Here we collect the substitution energy, distance to the site's neighbours and change in volume per atom of 8 tellurium-doped crystals. Every value was calculated with PBEsol, using the unnamed code.

```
crystal	crystal structure	defect	substitution energy (eV)	mean distance to neighbours (Å)	change in volume (%)
PbTiO3	P4mm	Te-doped, cell of 40 atoms	3.4	2.4934	-0.849
BiFeO3	R3c	Te-doped, cell of 30 atoms	1.6	2.2209	0.600
TaCu3Se4	P-43m	Te-doped, cell of 32 atoms	0.5	2.5871	0.953
Ge3N4	P6_3/m	Te-doped, cell of 28 atoms	4.6	2.1042	1.180
SiC	zinc blende	Te-doped, cell of 32 atoms	6.3	2.0869	2.571
CdP2	Pna2_1	Te-doped, cell of 24 atoms	1.3	2.5925	3.214
LiNbO3	R3c	Te-doped, cell of 40 atoms	7.5	2.1592	4.830
Cu2O	Pn-3m	Te-doped, cell of 24 atoms	0.9	2.1946	4.840
```

No crystal here goes above the distance to the site's neighbours of Te-doped CdP2, which is 2.5925 Å, or below that of Te-doped SiC, which is 2.0869 Å. As a rule of thumb, the distance to the site's neighbours tends to be smaller where the substitution energy is higher. There are exceptions. Not all crystals follow this pattern. The substitution energy is higher for Te-doped PbTiO3 (3.4 eV) than for Te-doped Cu2O (0.9 eV), whereas the distance to the site's neighbours of Te-doped PbTiO3 (2.4934 Å) is larger than that of Te-doped Cu2O (2.1946 Å).

The defects are neutral, and their energies are given for atoms exchanged with the pure elements.